## Crystals that contain oxygen: band gap, density, formation energy and mean nearest-neighbour distance

We calculated band gap, density, formation energy and mean nearest-neighbour distance for 8 crystals that contain oxygen with MS2, using GPAW, and put the results in the table below.

| crystal | structure | band gap (eV) | density (g/cm³) | formation energy (eV/atom) | mean nearest-neighbour distance (Å) |
|---|---|---|---|---|---|
| HfO2 | P4_2/nmc | 4.784 | 10.643 | -3.487 | 2.07 |
| HfO2 | I4_1/amd | 4.652 | 8.327 | -3.493 | 2.06 |
| ZrO2 | P4_2/nmc | 4.464 | 6.125 | -3.552 | 2.08 |
| TiO2 | P4_2/nmc | 2.864 | 4.521 | -3.017 | 1.90 |
| SnSiO4 | Cmmm | 2.676 | 5.879 | -2.073 | 1.84 |
| SnPbO3 | cubic perovskite | 2.026 | 9.231 | -1.416 | 2.20 |
| NaTiAgWO6 | R3 | 1.718 | 6.656 | -2.072 | 1.96 |
| LiO | zinc blende | 0.000 | 1.759 | -0.599 | 1.92 |

Crystals with a larger band gap mostly have a lower formation energy. HfO2 (P4_2/nmc) and ZrO2 don't follow the trend. The band gap of HfO2 (P4_2/nmc) is 4.784 eV, that of ZrO2 4.464 eV, yet HfO2 (P4_2/nmc) has the higher formation energy: -3.487 eV/atom against -3.552 eV/atom.